Using SevenNet with SevenNet-l3i5, the density and volume per atom were calculated for 14 crystals of space group Pmm2 that contain oxygen. The table shows the results.

```
crystal,density (g/cm³),volume per atom (Å³)
ZrHf2SiO8,7.7,10.833
BC2O,2.2,9.587
Ba2SrTi3O9,5.5,13.093
Ta2NbPO10,6.4,11.924
Zr2HfGeO8,6.9,11.341
BaCaTi2O6,4.8,12.719
CaZr2PbO6,5.8,15.009
Sr2TiSnO6,5.5,13.162
ZrHfPb2O6,8.7,14.859
SrHfTiSnO6,6.4,13.770
MgZnO2,4.1,12.332
Ba3SrSn4O12,6.7,14.483
Ta3SbO10,6.9,14.155
Ca2ZrSnO6,4.5,14.284
```

Looking at the density column, the highest value belongs to ZrHfPb2O6 (8.7 g/cm³) and the lowest to BC2O (2.2 g/cm³). The density and the volume per atom show no clear relation in this table. Density is the mean atomic mass divided by the volume per atom. With the mass in u and the volume in Å³, multiplying by 1.6605 gives the density in g/cm³.